Computed maximum gap near the Fermi level, change in volume per atom and substitution energy for a set of gallium-doped crystals

For 10 gallium-doped crystals, the maximum gap near the Fermi level, change in volume per atom and substitution energy were calculated with PBEsol using the unnamed code, and the results are collected in the table below.

```
crystal   crystal structure                                                                defect  max. gap near the Fermi level (eV)  change in volume (%)  substitution energy (eV)
RbKAl2F8               Cmmm                                            Ga-doped, cell of 24 atoms                                6.43                 1.947                       3.7
AlAgTe2               I-42d                                            Ga-doped, cell of 32 atoms                                0.94                -0.015                       0.3
ZrO2                 P2_1/c                                            Ga-doped, cell of 24 atoms                                3.48                -0.889                       7.7
Zn3CdSO3                 Pm   Ga-doped, +1.5% biaxial strain in the (001) plane, cell of 32 atoms                                0.20                -1.549                      -0.8
BaIn2O4              P2_1/m                                            Ga-doped, cell of 28 atoms                                2.19                -1.927                      -0.3
MgZnO2                 P3m1                                            Ga-doped, cell of 32 atoms                                1.31                 0.901                       0.0
AlAgO2                 R-3m                                            Ga-doped, cell of 28 atoms                                1.40                 1.236                       3.0
Si2GeO6                  C2                                            Ga-doped, cell of 36 atoms                                4.50                 1.428                       2.1
Mg2SnSe3               Immm                                            Ga-doped, cell of 30 atoms                                0.36                -2.109                       0.1
HfSiC2               P6_3mc  Ga-doped, +0.8% biaxial strain in the (0001) plane, cell of 32 atoms                                1.09                 0.263                       1.7
```

Of the crystals listed, Ga-doped ZrO2 has the highest substitution energy (7.7 eV) and Ga-doped Zn3CdSO3 the lowest (-0.8 eV). Sorting the table by maximum gap near the Fermi level shows the substitution energy generally increasing as well, with some exceptions. For Ga-doped BaIn2O4 and Ga-doped AlAgTe2 the pattern is reversed: Ga-doped BaIn2O4 has the larger maximum gap near the Fermi level (2.19 eV vs 0.94 eV) but the lower substitution energy (-0.3 eV vs 0.3 eV).

All defects are treated as neutral. Their energies refer to atoms exchanged with the pure elements.